# Calculated mean nearest-neighbour distance and surface energy of films with (11-20) faces

For 17 films with (11-20) faces, we calculated mean nearest-neighbour distance and surface energy with MACE-MPA-0, using MACE. The results are given in the following table.

```
crystal              crystal structure    film  mean nearest-neighbour distance (Å)  surface energy (J/m²)
Zn3Cd2Te3Se2(11-20)                R3m   6.6 Å                                2.581                  0.196
In3SbAsP(11-20)                   P3m1   4.4 Å                                2.605                  0.359
Li5NCl2(11-20)                    R-3m   7.2 Å                                2.119                  0.498
Si5Pb3(11-20)                      R3m  10.7 Å                                2.526                  0.505
BaNa2S2(11-20)                   P-3m1  13.6 Å                                2.865                  0.510
BaS(11-20)                   NiAs type   8.7 Å                                3.067                  0.537
CaSi2(11-20)                 CdI2 type   3.9 Å                                2.631                  0.768
CuAu(11-20)                    WC type   5.7 Å                                2.582                  0.872
AlCu2Ag2(11-20)                    R3m   5.6 Å                                2.551                  0.923
NiAs(11-20)                  NiAs type   7.3 Å                                2.371                  0.941
LaYO3(11-20)                     P-3m1   7.5 Å                                2.253                  1.053
NiRuSi4(11-20)                    R-3m   7.7 Å                                2.344                  1.216
CoPtSi4(11-20)                    R-3m   7.7 Å                                2.327                  1.353
Al2O3(11-20)                       R-3   7.2 Å                                1.817                  1.587
CoCu(11-20)                    WC type   8.7 Å                                2.413                  1.818
Mg3ZnO4(11-20)                    R-3m   7.6 Å                                2.058                  1.874
VReB4(11-20)                     P-6m2   7.1 Å                                1.864                  2.764
```

Among these crystals, BaS(11-20) has the largest mean nearest-neighbour distance (3.067 Å), while Al2O3(11-20) has the smallest (1.817 Å). There is a general tendency for the mean nearest-neighbour distance to be smaller in crystals whose surface energy is higher. Against this trend, AlCu2Ag2(11-20) has a higher surface energy than Li5NCl2(11-20) (0.923 J/m² versus 0.498 J/m²), and still the mean nearest-neighbour distance of AlCu2Ag2(11-20) is larger: 2.551 Å against 2.119 Å.